**Data set of films that contain lead with ionisation energy, electron affinity and minimum direct gap**

In this table, 7 films that contain lead appear with their ionisation energy, electron affinity and minimum direct gap. None of the numbers were measured. All were calculated with LDA in Quantum ESPRESSO. The geometries come from an earlier relaxation with PBE.

```json
[
  {"crystal": "PbSe(110)", "crystal structure": "rock salt", "film": "19.8 Å", "ionisation energy (eV)": 4.79, "electron affinity (eV)": 4.586, "minimum direct gap (eV)": 0.2},
  {"crystal": "PbTe(001)", "crystal structure": "rock salt", "film": "16.4 Å", "ionisation energy (eV)": 4.93, "electron affinity (eV)": 4.131, "minimum direct gap (eV)": 0.8},
  {"crystal": "Pb2SeS(11-20)", "crystal structure": "R-3m", "film": "8.6 Å", "ionisation energy (eV)": 4.97, "electron affinity (eV)": 3.805, "minimum direct gap (eV)": 1.2},
  {"crystal": "Pb2TeSe(11-20)", "crystal structure": "R-3m", "film": "9.0 Å", "ionisation energy (eV)": 5.07, "electron affinity (eV)": 4.104, "minimum direct gap (eV)": 1.0},
  {"crystal": "CdPbTe2(10-10)", "crystal structure": "R-3m", "film": "7.8 Å", "ionisation energy (eV)": 5.14, "electron affinity (eV)": 4.431, "minimum direct gap (eV)": 0.7},
  {"crystal": "PbSeO3(001)", "crystal structure": "P2_1/m", "film": "19.2 Å", "ionisation energy (eV)": 6.07, "electron affinity (eV)": 3.114, "minimum direct gap (eV)": 3.0},
  {"crystal": "PbF2(111)", "crystal structure": "fluorite", "film": "6.9 Å", "ionisation energy (eV)": 7.03, "electron affinity (eV)": 2.609, "minimum direct gap (eV)": 4.5}
]
```

The highest ionisation energy in the table belongs to PbF2(111), at 7.03 eV, and the lowest to PbSe(110), at 4.79 eV. On the whole, minimum direct gap follows ionisation energy: where the ionisation energy is higher, the minimum direct gap tends to be larger. Not every pair follows this. CdPbTe2(10-10) has a higher ionisation energy than Pb2SeS(11-20), 5.14 eV against 4.97 eV, yet its minimum direct gap is smaller: 0.7 eV against 1.2 eV.